Below you will find 13 crystals that contain tungsten with their transverse speed of sound, Young's modulus and elastic constant C44, all of them computed with PET-OMat-S in UPET 0.3.1.

```
crystal	structure	transverse speed of sound (km/s)	Young's modulus (GPa)	C44 (GPa)
AlWN2	P-3m1	4.3	490.8	201.73
Nb4WCN4	P3m1	4.5	479.9	173.55
Ta2CrWN2	P4mm	3.3	410.6	127.88
TiTa2Nb2WN6	P-6	3.8	395.0	165.61
MnW3	R-3m	2.7	307.7	113.73
TiWMoC2	R3m	3.4	301.5	111.81
Nb2Co9W	R3m	3.3	299.4	104.60
TiNbCo8W2	P3m1	3.0	254.5	73.55
Al10WMo	P312	4.5	244.7	110.79
VWSi	I4mm	2.8	222.8	77.52
Fe4W	I4/m	2.6	200.6	140.45
NbWSi2	R-3m	2.8	168.3	111.76
Nb5Cr4W	P4/mmm	2.1	117.2	23.03
```

Crystals with a higher elastic constant C44 mostly have a higher Young's modulus as well. Compare Fe4W and Nb2Co9W: the elastic constant C44 is higher for Fe4W (140.45 GPa, against 104.60 GPa), but the Young's modulus is lower (200.6 GPa, against 299.4 GPa). NbWSi2 and TiNbCo8W2 go against the tendency as well: NbWSi2 has the higher elastic constant C44 (111.76 GPa against 73.55 GPa), yet its Young's modulus of 168.3 GPa is lower than the 254.5 GPa of TiNbCo8W2. On average, the elastic constant C44 is 167.19 GPa for the 4 crystals that contain nitrogen and 96.36 GPa for the remaining ones. Of all the crystals here, AlWN2 has the highest elastic constant C44 (201.73 GPa), while Nb5Cr4W has the lowest (23.03 GPa).